Crystals of space group R-3m: calculated volume per atom and band gap

We calculated the volume per atom and band gap of 12 crystals of space group R-3m with r2SCAN+D4, using the unnamed plane-wave code, and the results are collected in the table. The mean atomic mass is not a calculated result. It follows directly from the formula.

```
crystal     mean atomic mass (u)  volume per atom (Å³)  band gap (eV)
Mg3ZnO4                       25                   9.3          4.178
MgS2                          29                  20.3          1.371
Mg2GaIn3O8                    42                  12.1          2.715
InAlN2                        42                  10.3          2.566
GaP                           50                  20.1          1.012
CsTe2O6                       54                  15.7          0.996
CdCl2                         61                  25.1          4.169
AgBiS2                        95                  21.9          0.772
Bi2S3                        103                  26.4          1.065
AgBiSe2                      119                  24.5          0.508
Bi2Se3                       131                  29.3          0.684
Bi2Te2Se                     150                  33.3          0.588
```

- On the whole, crystals with a higher mean atomic mass also have a larger volume per atom, though the pattern is not without exceptions.
- CsTe2O6 does not fit this tendency: its mean atomic mass is higher than that of MgS2 (54 u against 29 u), yet its volume per atom is smaller (15.7 Å³ against 20.3 Å³).
- Averaged over the 3 crystals that contain selenium, the volume per atom comes to 29.0 Å³. For the remaining crystals the mean is 17.9 Å³.